Films with (11-20) faces and their electron affinity and ionisation energy

We used SIESTA with PBE to calculate the electron affinity and ionisation energy of 8 films with (11-20) faces. The table shows the values. We took the structures from earlier relaxations with LDA.

| crystal | crystal structure | film | electron affinity (eV) | ionisation energy (eV) |
|---|---|---|---|---|
| ZnCdSe2(11-20) | P3m1 | 6.1 Å | 3.55 | 5.870 |
| InAs(11-20) | wurtzite | 4.3 Å | 3.37 | 5.215 |
| Si3Ge(11-20) | P3m1 | 5.8 Å, H-capped | 2.89 | 5.130 |
| Zr2HfS6(11-20) | P-3m1 | 9.3 Å | 4.58 | 5.072 |
| Ga3As2N(11-20) | P3m1 | 7.4 Å | 4.04 | 5.010 |
| YCoO3(11-20) | R-3c | 5.3 Å | 4.53 | 4.622 |
| MgSnN2(11-20) | R3m | 5.1 Å | 4.48 | 4.602 |
| NaNbSeS(11-20) | P-6m2 | 6.8 Å | 3.03 | 3.150 |

The electron affinity and the ionisation energy show no clear relation in this table. Of all entries, ZnCdSe2(11-20) has the highest ionisation energy (5.870 eV). NaNbSeS(11-20) has the lowest (3.150 eV).